# A survey of density, mean nearest-neighbour distance and band gap in crystals of space group Pmn2_1

The table summarizes rev-vdW-DF2 results from CP2K 2026.2 for the density, mean nearest-neighbour distance and band gap of 11 crystals of space group Pmn2_1. Note on the columns: the mean atomic mass is derived from the formula, not from the calculations.

| crystal | density (g/cm³) | mean nearest-neighbour distance (Å) | mean atomic mass (u) | band gap (eV) |
|---|---|---|---|---|
| PbSe4S | 5.64 | 2.4178 | 92.52 | 0.0 |
| CaSe4S | 3.21 | 2.4543 | 64.67 | 0.4 |
| InPt2Bi | 14.08 | 2.8016 | 178.49 | 0.0 |
| Al2AsP | 3.00 | 2.4048 | 39.96 | 1.5 |
| RuAsP | 7.15 | 2.3595 | 68.99 | 0.3 |
| InPt2As | 13.03 | 2.6105 | 144.98 | 0.0 |
| GeSnTe2 | 5.82 | 2.9117 | 111.63 | 0.2 |
| PtIrSi2 | 12.42 | 2.4136 | 110.87 | 0.0 |
| Pd2SiSn | 8.43 | 2.5588 | 89.91 | 0.0 |
| Ga2AsP | 4.58 | 2.4076 | 61.34 | 0.6 |
| Ag2SiSn | 7.27 | 2.7501 | 90.63 | 0.0 |

Of all entries, GeSnTe2 shows the largest mean nearest-neighbour distance, 2.9117 Å, and RuAsP the smallest, 2.3595 Å. Broadly, crystals with a higher mean atomic mass also tend to have a larger mean nearest-neighbour distance. PtIrSi2 does not fit this tendency: its mean atomic mass is higher than that of Pd2SiSn (110.87 u against 89.91 u), yet its mean nearest-neighbour distance is smaller (2.4136 Å against 2.5588 Å).